Data set: Fermi velocity and density of states near the Fermi level of crystals that contain phosphorus

The data set covers 21 crystals that contain phosphorus. Their Fermi velocity and density of states near the Fermi level are computed values, from r2SCAN calculations run in VASP. All structures were relaxed with PBEsol in an earlier step, and were not relaxed again for these calculations. The mean atomic mass is not a calculated result. It follows directly from the chemical formula.

| crystal | structure | mean Fermi velocity (×10⁵ m/s) | mean atomic mass (u) | DOS within 0.2 eV of the Fermi level (states/eV per atom) |
|---|---|---|---|---|
| Mn2PCl | P3m1 | 2.89 | 44.08 | 0.41 |
| TiNbPC | R3m | 3.54 | 45.94 | 0.35 |
| InPS2 | P-6m2 | 7.14 | 52.48 | 0.28 |
| Mn2AsP | P-6m2 | 4.06 | 53.94 | 0.51 |
| Mn2PBr | P3m1 | 2.99 | 55.19 | 0.44 |
| Co2AsP | P-6m2 | 5.21 | 55.94 | 0.55 |
| SnPF | P-6m2 | 9.68 | 56.23 | 0.25 |
| NbP | rock salt | 7.55 | 61.94 | 0.67 |
| AlWPC | P3m1 | 5.97 | 63.45 | 0.51 |
| MnCrSbP | P3m1 | 4.51 | 64.92 | 0.43 |
| In2PN | P4/mmm | 4.88 | 68.66 | 0.34 |
| Ni2PI | R-3m | 4.17 | 68.81 | 0.62 |
| CdRuP2 | R3m | 3.74 | 68.86 | 0.80 |
| CdGeAsP | R3m | 3.88 | 72.73 | 0.32 |
| AlInSbP | Pmm2 | 10.01 | 73.63 | 0.34 |
| CdGeSbP | R3m | 4.08 | 84.44 | 0.50 |
| InAuP2 | R3m | 6.46 | 93.43 | 0.52 |
| SnPbPF | Amm2 | 5.32 | 93.97 | 0.19 |
| WP | I4_1md | 5.06 | 107.41 | 0.49 |
| CdPbSbP | R3m | 4.52 | 118.09 | 0.35 |
| Hg2PI | P3m1 | 6.48 | 139.76 | 0.27 |

No consistent link between Fermi velocity and density of states near the Fermi level is apparent in these data. For InAuP2 and Hg2PI, the Fermi velocity is much the same, 6.46 ×10⁵ m/s as against 6.48 ×10⁵ m/s. The density of states near the Fermi level is not: 0.52 states/eV per atom for InAuP2 and 0.27 states/eV per atom for Hg2PI.

These calculations do not show whether all of these crystals can be made, and some of them exist only on paper.